For 12 sheets that contain zirconium I calculated the band gap and ionisation energy with LDA in VASP. The results are in the table that follows.

```
crystal,form,band gap (eV),ionisation energy (eV)
Zr4Se3S5,single layer,0.544,6.05
Zr2PtSe6,single layer,0.538,5.44
Zr2HfSe6,single layer,0.271,5.63
ZrSn2S6,single layer,0.840,6.69
Zr2Se3S,single layer,0.752,6.57
ZrS2,"parallel, S over a deeper S",0.842,6.45
ZrSeS,2 layers,0.378,5.91
ZrHf2Se3S3,single layer,0.479,5.83
ZrTiSn2S8,single layer,0.767,6.71
ZrO2,single layer,4.476,8.17
ZrSe2,single layer,0.264,5.67
Zr3TeSeS4,single layer,0.449,5.86
```

No crystal in the table exceeds ZrO2 in ionisation energy (8.17 eV), and none falls below Zr2PtSe6 (5.44 eV). In general, a larger band gap goes with a higher ionisation energy in this set, with some exceptions. One exception is Zr2PtSe6: its band gap is larger than that of ZrSeS (0.538 eV against 0.378 eV), yet its ionisation energy is lower (5.44 eV against 5.91 eV). ZrS2 and ZrTiSn2S8 are a second exception: ZrS2 has the larger band gap (0.842 eV against 0.767 eV), yet its ionisation energy of 6.45 eV is lower than the 6.71 eV of ZrTiSn2S8.